Here we look at 8 crystals that contain germanium. The table shows their densities. We calculated these values with PBE, using VASP. The average atomic mass is given for reference. It follows from the formula of each crystal.

| crystal | structure | density (g/cm³) | mean atomic mass (u) |
|---|---|---|---|
| TaGe4 | I4/m | 9.1 | 94.3 |
| W3Ge | P6_3/mmc | 16.4 | 156.0 |
| HoGe4Bi | F-43m | 8.4 | 110.7 |
| KGe3Pb | Pm-3m | 4.3 | 92.8 |
| Si4Ge | I4/m | 3.8 | 37.0 |
| Ti3PtGe | Pm-3m | 6.3 | 82.3 |
| GeSn | I4/mmm | 6.5 | 95.7 |
| TlGe | CsCl type | 9.1 | 138.5 |

Let us start with the density. W3Ge has the highest density in the table, at 16.4 g/cm³. Si4Ge has the lowest, at 3.8 g/cm³. There is a tendency in the table. Crystals with a higher mean atomic mass generally show a higher density. It holds for most crystals, but not necessarily for all. The trend has exceptions, and HoGe4Bi and TaGe4 are one example. HoGe4Bi has a higher mean atomic mass than TaGe4 (110.7 u versus 94.3 u). Still, the density of HoGe4Bi is lower (8.4 g/cm³ versus 9.1 g/cm³). At first this result may look odd. The atoms of HoGe4Bi are heavier, but HoGe4Bi is less dense than TaGe4. The explanation is the volume per atom: 21.80 Å³ for HoGe4Bi and 17.24 Å³ for TaGe4. Density is mean atomic mass over volume per atom. So the extra room in HoGe4Bi accounts for its lower density.

Keep in mind that PBE slightly overestimates volumes. The densities are therefore slightly underestimated.